Volume per atom, lattice parameter c and formation energy of crystals of space group P-31c

We calculated the volume per atom, lattice parameter c and formation energy of 7 crystals of space group P-31c with PBE, using VASP, and collect the values below.

\begin{tabular}{lrrr}
\hline
crystal & volume per atom (Å³) & c (Å) & formation energy (eV/atom) \\
\hline
CrNiAs8 & 18.3 & 9.44 & -0.04 \\
FeMoAs8 & 18.1 & 9.46 & -0.10 \\
CrNiP8 & 14.1 & 8.62 & -0.24 \\
FeWP8 & 14.5 & 8.76 & -0.30 \\
CaLiInF6 & 13.9 & 10.00 & -3.09 \\
CaLiGaF6 & 12.7 & 9.89 & -3.17 \\
SrLiAlF6 & 13.2 & 10.36 & -3.59 \\
\hline
\end{tabular}

The formation energy is highest for CrNiAs8 at -0.04 eV/atom and lowest for SrLiAlF6 at -3.59 eV/atom. As the volume per atom grows, the formation energy tends to grow with it, though not in every case. An exception appears between FeWP8 (volume per atom 14.5 Å³, formation energy -0.30 eV/atom) and CrNiP8 (volume per atom 14.1 Å³, formation energy -0.24 eV/atom). The volume per atom is larger for FeWP8, but its formation energy is lower. CrNiP8 and CaLiInF6 nearly match in volume per atom (14.1 Å³ and 13.9 Å³). In formation energy they are clearly apart, with -0.24 eV/atom for CrNiP8 and -3.09 eV/atom for CaLiInF6. The 3 crystals that contain fluorine have a mean formation energy of -3.28 eV/atom, the others one of -0.17 eV/atom.